# Substitution energy and distance to the site's neighbours for sulfur-doped crystals

The data cover 9 sulfur-doped crystals. Their substitution energy and distance to the site's neighbours were computed in GPAW 26.7.0 at the LDA level.

\begin{tabular}{lrrrr}
\hline
crystal & crystal structure & defect & substitution energy (eV) & mean distance to neighbours (Å) \\
\hline
GaInSbAs & P3m1 & S-doped, cell of 36 atoms & 0.0 & 2.58 \\
ZrAsBr & – & S-doped, sheet, cell of 36 atoms & 0.9 & 2.53 \\
SiGe & P3m1 & S-doped, cell of 36 atoms & 1.0 & 2.41 \\
Mg2SnPCl3 & P4/mmm & S-doped, cell of 28 atoms & -0.5 & 2.73 \\
Ga5BP6 & P3m1 & S-doped, cell of 36 atoms & 0.2 & 2.39 \\
Al5AsP4 & R3m & S-doped, cell of 40 atoms & -0.4 & 2.41 \\
Y2C2IBr & – & S-doped, sheet, cell of 24 atoms & 0.9 & 2.62 \\
Al2AsP & P-4m2 & S-doped, cell of 32 atoms & -0.3 & 2.42 \\
Si3As4 & P-43m & S-doped, cell of 28 atoms & -0.2 & 2.30 \\
\hline
\end{tabular}

The distance to the site's neighbours varies without a clear pattern when the crystals are compared by substitution energy. The distance to the site's neighbours ranges from 2.30 Å for S-doped Si3As4 to 2.73 Å for S-doped Mg2SnPCl3. Only neutral defects are considered. Their energies assume exchange of atoms with the pure elements.